**Results for films that contain nickel, mean nearest-neighbour distance and surface energy**

Here are mean nearest-neighbour distance and surface energy for 12 films that contain nickel. Every value was calculated with PET-OMat-S, using UPET.

| crystal | crystal structure | film | mean nearest-neighbour distance (Å) | surface energy (J/m²) |
|---|---|---|---|---|
| NiB(001) | Cmcm | 7.5 Å | 1.940 | 2.428 |
| FeNi(11-20) | R-3m | 7.4 Å | 2.421 | 2.336 |
| Be3Ni(100) | I4/mmm | 6.3 Å | 2.174 | 2.330 |
| Ni3Cu(100) | I4/mmm | 5.3 Å | 2.461 | 2.252 |
| Ni3Pt(110) | C2/m | 8.8 Å | 2.471 | 2.241 |
| CoNiCu(100) | C2/m | 18.3 Å | 2.453 | 2.224 |
| TiNiGe(100) | Pnma | 9.3 Å | 2.378 | 1.945 |
| Ni2Pd(11-20) | P-3m1 | 5.2 Å | 2.439 | 1.904 |
| TaNiSi(110) | half-Heusler | 6.0 Å | 2.393 | 1.837 |
| YNi2P2(100) | I4/mmm | 3.8 Å | 2.303 | 1.393 |
| NiSi(001) | P2_13 | 6.7 Å | 2.321 | 0.888 |
| CdNiSe2(11-20) | R3m | 8.2 Å | 2.382 | 0.254 |

For these crystals, knowing the surface energy tells you little about the mean nearest-neighbour distance. For CdNiSe2(11-20) the surface energy is 0.254 J/m², the lowest in the set, whereas NiB(001) reaches 2.428 J/m², the highest.